**Longitudinal speed of sound, elastic constant C12 and Young's modulus of crystals that contain indium**

This table covers 11 crystals that contain indium. It shows the longitudinal speed of sound, elastic constant C12 and Young's modulus of each. The values were computed with r2SCAN, using VASP.

| crystal | structure | longitudinal speed of sound (km/s) | C12 (GPa) | Young's modulus (GPa) |
|---|---|---|---|---|
| ScAlInN3 | P3m1 | 8.212 | 139.7 | 329.7 |
| Ga2InSbP2 | P3m1 | 4.859 | 38.9 | 95.5 |
| In4AsP3 | I-42m | 4.718 | 51.2 | 85.2 |
| GaIn5As6 | P31m | 4.277 | 42.9 | 78.9 |
| InAlSb2 | I-42d | 4.170 | 37.6 | 69.4 |
| In4SbAs2P | P-42m | 4.091 | 42.0 | 69.3 |
| In2CuAsSe2 | I-4m2 | 4.056 | 30.2 | 64.7 |
| In4Sb3As | P-43m | 3.703 | 35.9 | 58.5 |
| In4GeSb2Te | I-42m | 3.610 | 34.1 | 55.3 |
| Al2InBi3 | P3m1 | 3.307 | 26.5 | 54.9 |
| In3AuSb2Te2 | P-4m2 | 3.335 | 23.3 | 48.9 |

- Of all crystals here, ScAlInN3 has the highest longitudinal speed of sound. Its value is 8.212 km/s. The lowest longitudinal speed of sound is that of Al2InBi3, at 3.307 km/s.
- The Young's modulus mostly grows with the longitudinal speed of sound. A few crystals may break this pattern.
- In3AuSb2Te2 and Al2InBi3 go against this tendency. In3AuSb2Te2 has the higher longitudinal speed of sound, 3.335 km/s against 3.307 km/s. Yet its Young's modulus is lower, 48.9 GPa against 54.9 GPa.